Crystals of space group P6_3/mmc: lattice thermal conductivity at 300 K, formation energy and lattice parameter a

This table holds calculated lattice thermal conductivity at 300 K, formation energy and lattice parameter a for 7 crystals of space group P6_3/mmc. The method was PET-OMat-S+D3(BJ), and the program was UPET. Mean atomic mass is a property of the formula, not an output of the calculations.

| crystal | mean atomic mass (u) | lattice thermal conductivity at 300 K (W/(m K)) | formation energy (eV/atom) | a (Å) |
|---|---|---|---|---|
| WS2 | 83 | 127.4 | -0.95 | 3.15 |
| NaBeAs | 36 | 11.9 | -0.37 | 3.79 |
| WSe2 | 114 | 34.5 | -0.56 | 3.28 |
| NaBeP | 21 | 16.9 | -0.47 | 3.64 |
| MoS2 | 53 | 60.6 | -1.01 | 3.15 |
| MoSe2 | 85 | 29.7 | -0.68 | 3.28 |
| NaBeBi | 80 | 5.2 | 0.06 | 4.25 |

Top of the range in lattice thermal conductivity at 300 K: WS2, 127.4 W/(m K). Bottom: NaBeBi, 5.2 W/(m K). A larger lattice parameter a usually goes with a lower lattice thermal conductivity at 300 K in this table. Group 1: the 3 crystals that contain beryllium, mean lattice thermal conductivity at 300 K 11.3 W/(m K). Group 2: all others, mean lattice thermal conductivity at 300 K 63.1 W/(m K).